# Table of defect formation energy and density of states near the Fermi level for point defects in crystals that contain selenium

VASP was used with PBEsol for all entries. The table holds defect formation energy and density of states near the Fermi level. It covers 9 point defects in crystals that contain selenium.

| crystal | crystal structure | defect | defect formation energy (eV) | DOS within 0.4 eV of the Fermi level (states/eV per atom) |
|---|---|---|---|---|
| PtTeSe | P2_1/m | Se-on-Pt antisite, cell of 24 atoms | 1.4 | 0.35 |
| ZrHfSe4 | R-3m | Se vacancy (next to 3 Hf, 3 Se and 1 Zr), cell of 23 atoms | 0.0 | 0.34 |
| Rh3Pb2Se2 | R-3m | Se vacancy, cell of 27 atoms | 2.5 | 0.54 |
| YSe | rock salt | H interstitial, cell of 33 atoms | −0.1 | 0.48 |
| Cu6SeS5 | P3m1 | S vacancy (site 2 of 5), cell of 35 atoms | 1.8 | 0.38 |
| PdSe2 | Pa-3 | Se interstitial, cell of 25 atoms | 3.1 | 0.49 |
| NiSbSe | P2_13 | Se-on-Ni antisite, cell of 24 atoms | 1.9 | 0.44 |
| In2TeSe | R-3m | Te vacancy, cell of 27 atoms | 1.2 | 0.36 |
| Cr4InAgSe8 | F-43m | Ag-on-Se antisite (next to 3 Cr and 1 In), cell of 28 atoms | 2.6 | 0.19 |

Among these crystals, the Se vacancy in Rh3Pb2Se2 has the highest density of states near the Fermi level. The Ag-on-Se antisite in Cr4InAgSe8 has the lowest one. Compare the density of states near the Fermi level with the defect formation energy. No clear pattern appears. Two conventions apply. The defects are neutral. Atoms are exchanged with the pure elements.